**Crystals that contain sulfur compared by maximum zone-centre phonon frequency without LO shift, minimum optical phonon frequency, effective electron mass and effective hole mass**

Here are 11 crystals that contain sulfur, with their maximum zone-centre phonon frequency without LO shift, minimum optical phonon frequency, effective electron mass and effective hole mass as calculated with PBEsol using VASP 6.6.1.

```
crystal     structure  max. phonon at Γ, no LO shift (cm⁻¹)  min. optical phonon at Γ (cm⁻¹)  electron mass (mₑ)  hole mass (mₑ)
NaLuS2           R-3m                                   283                            121.6                0.49             0.5
AlAuS2           R-3m                                   472                             87.9                0.30             0.6
Zn2GaCuS4       I-42m                                   350                             87.6                0.15             0.4
ScAlGa2S6          R3                                   367                             80.4                0.52             0.9
Al2Cu2TeS3         C2                                   421                             67.8                0.22             0.4
MgMnCd2S4          Pm                                   327                             41.6                0.15             0.5
MgBeCdS3         P3m1                                   590                             41.2                0.24             0.5
Zn4TeSe2S        P3m1                                   315                             37.7                0.11             0.3
Mg3HgSe2S2       P3m1                                   361                             28.0                0.15             0.4
BaMoS4         I4_1/a                                   492                            -33.7                1.48             1.1
Sc2SO2         I4/mmm                                   626                            -68.2                4.67             0.6
```

By and large, the larger the effective hole mass, the larger the effective electron mass. Not every pair fits. With an effective hole mass of 0.5 mₑ, MgMnCd2S4 is ahead of Al2Cu2TeS3 at 0.4 mₑ, but its effective electron mass of 0.15 mₑ is smaller than the 0.22 mₑ of Al2Cu2TeS3. Looking at effective electron mass alone, Sc2SO2 leads with 4.67 mₑ, and Zn4TeSe2S trails with 0.11 mₑ.

Any negative entry among these phonon frequencies should be read as an imaginary frequency. Its presence tells us that the crystal, arranged this way, is not stable.